### Mean nearest-neighbour distance and energy above the bulk of sheets that contain chromium

For 7 sheets that contain chromium, the mean nearest-neighbour distance and energy above the bulk given below were calculated with rev-vdW-DF2, using VASP 6.6.1.

| crystal | form | mean nearest-neighbour distance (Å) | energy above the bulk (J/m²) |
|---|---|---|---|
| CrTe2 | 2 layers | 2.6843 | 0.57 |
| CrTeSe | 3 layers | 2.5432 | 0.47 |
| CrAsSe4 | single layer | 2.4933 | 0.42 |
| Cr2TeSe | single layer | 2.4728 | 0.39 |
| MnCrP2S6 | single layer | 2.1499 | 0.32 |
| CrCoS2Br2 | single layer | 2.3458 | 0.26 |
| CrClO | single layer | 2.0911 | 0.22 |

The table shows a tendency for the energy above the bulk to rise with the mean nearest-neighbour distance. Contrary to this tendency, the energy above the bulk of CrCoS2Br2 (0.26 J/m²) is lower than that of MnCrP2S6 (0.32 J/m²), even though the mean nearest-neighbour distance of CrCoS2Br2 (2.3458 Å) is larger than that of MnCrP2S6 (2.1499 Å). The mean nearest-neighbour distance is largest for CrTe2, at 2.6843 Å, and smallest for CrClO, at 2.0911 Å.